Calculated maximum shift of a host atom and outward shift of the neighbours across point defects in crystals that contain zirconium

We computed maximum shift of a host atom and outward shift of the neighbours with MACE-MPA-0+D3(BJ) in MACE 0.3.16 for 10 point defects in crystals that contain zirconium, and the table gives the results.

| crystal | crystal structure | defect | max. shift of a host atom (Å) | mean outward shift of neighbours (Å) |
|---|---|---|---|---|
| ZrSnS4 | P3m1 | Sn vacancy, cell of 23 atoms | 1.18 | -0.2 |
| ZrO2 | Pca2_1 | Zr vacancy, cell of 23 atoms | 0.74 | 0.2 |
| Sr2ZrTiO6 | I4/m | Zr-on-Sr antisite, cell of 40 atoms | 0.72 | -0.1 |
| ZrTi3O8 | Cmmm | O vacancy (site 2 of 3), cell of 23 atoms | 0.38 | 0.3 |
| ZrCoBi | half-Heusler | Zr-on-Co antisite, cell of 24 atoms | 0.22 | 0.2 |
| Zr3Ge3N8 | R-3m | Zr vacancy (6-fold site), cell of 27 atoms | 0.21 | 0.2 |
| ZrHfO4 | Cmmm | O vacancy (next to 1 Hf and 2 Zr), cell of 23 atoms | 0.15 | 0.1 |
| Ba2ZrTiO6 | Fm-3m | Ti vacancy, cell of 39 atoms | 0.09 | 0.1 |
| Zr3HfSe7S | P3m1 | Hf-on-Zr antisite (site 1 of 3), cell of 36 atoms | 0.03 | 0.0 |
| Zr3HfO8 | Pmm2 | Hf-on-Zr antisite (site 1 of 2), cell of 24 atoms | 0.03 | 0.0 |

The outward shift of the neighbours runs from -0.2 Å for the Sn vacancy in ZrSnS4 up to 0.3 Å for the O vacancy in ZrTi3O8. For these crystals, the maximum shift of a host atom does not follow the outward shift of the neighbours in any consistent way.